Using UPET 0.3.1 with PET-OMat-S, we computed the mean nearest-neighbour distance, maximum zone-centre phonon frequency without LO shift and density of 6 crystals of space group Pmm2 that contain oxygen. The results are listed in the table.

| crystal | mean nearest-neighbour distance (Å) | max. phonon at Γ, no LO shift (cm⁻¹) | density (g/cm³) |
|---|---|---|---|
| Zr2HfMoO8 | 2.0984 | 645.5 | 7.28 |
| Zr2HfSnO8 | 2.0625 | 653.4 | 7.24 |
| ZrNb2SiO8 | 1.9818 | 669.0 | 5.50 |
| Hf2TiVO8 | 1.9812 | 679.4 | 6.26 |
| W3MoO12 | 1.8732 | 988.5 | 6.09 |
| HfW2SiO10 | 1.8389 | 961.6 | 6.75 |

The mean nearest-neighbour distance ranged from 1.8389 Å for HfW2SiO10 to 2.0984 Å for Zr2HfMoO8. When the crystals were compared, those with a higher maximum zone-centre phonon frequency without LO shift mostly had a smaller mean nearest-neighbour distance. This did not hold for W3MoO12 and HfW2SiO10. The maximum zone-centre phonon frequency without LO shift of W3MoO12 was higher, 988.5 cm⁻¹ against 961.6 cm⁻¹, yet its mean nearest-neighbour distance was larger, 1.8732 Å against 1.8389 Å.